We calculated the band gaps of 6 crystals of space group P2_1 that contain oxygen with HSE03, using VASP, and collected the results in this table. The structures used here come from an earlier relaxation with PBEsol. The mean atomic mass column comes straight from the chemical formula, not from the calculations.

| crystal | band gap (eV) | mean atomic mass (u) |
|---|---|---|
| Na2IBrO6 | 5.0 | 35 |
| SiGeO4 | 5.6 | 27 |
| WMoO6 | 2.2 | 47 |
| HfTiO4 | 3.8 | 48 |
| SiGeN2O | 5.0 | 29 |
| ZrTiO4 | 3.9 | 34 |

There is a general tendency here: the band gap is mostly smaller where the mean atomic mass is higher. Compare Na2IBrO6 with ZrTiO4. Although the mean atomic mass of Na2IBrO6 is higher (35 u against 34 u), its band gap is larger, at 5.0 eV against 3.9 eV. SiGeO4 comes out on top for band gap with 5.6 eV, while WMoO6 sits at the bottom with 2.2 eV.